### Data on volume per atom, density and band gap for crystals of four elements

Values of volume per atom, density and band gap are given for 10 crystals of four elements. All were calculated with LDA in VASP.

| crystal | structure | volume per atom (Å³) | density (g/cm³) | band gap (eV) |
|---|---|---|---|---|
| ZnAg2GeS4 | I-4 | 20.23 | 4.95 | 0.8 |
| SrGaSiH | P3m1 | 17.49 | 4.42 | 0.2 |
| Cs2LiYF6 | Fm-3m | 15.60 | 5.06 | 7.8 |
| TiTaSi2Ge2 | F222 | 14.57 | 8.17 | 0.0 |
| CoPd3Si2Ge2 | Pm | 14.08 | 8.55 | 0.0 |
| KScSn2O6 | Amm2 | 12.94 | 5.36 | 1.5 |
| Al8Co6CuPt | Pmmm | 11.58 | 7.42 | 0.0 |
| LaSc2AlO6 | R3 | 11.57 | 5.05 | 4.2 |
| LaYCo2O6 | R32 | 10.13 | 7.24 | 0.0 |
| SrZrFe2O6 | P4/mmm | 9.86 | 6.51 | 0.0 |

For Cs2LiYF6 and LaSc2AlO6, the density is 5.06 g/cm³ and 5.05 g/cm³ respectively, nearly the same, whereas the band gap is 7.8 eV and 4.2 eV. Where the density is higher, the band gap is mostly smaller. An exception is Cs2LiYF6: its density is higher than that of SrGaSiH (5.06 g/cm³ against 4.42 g/cm³), but its band gap is larger (7.8 eV against 0.2 eV).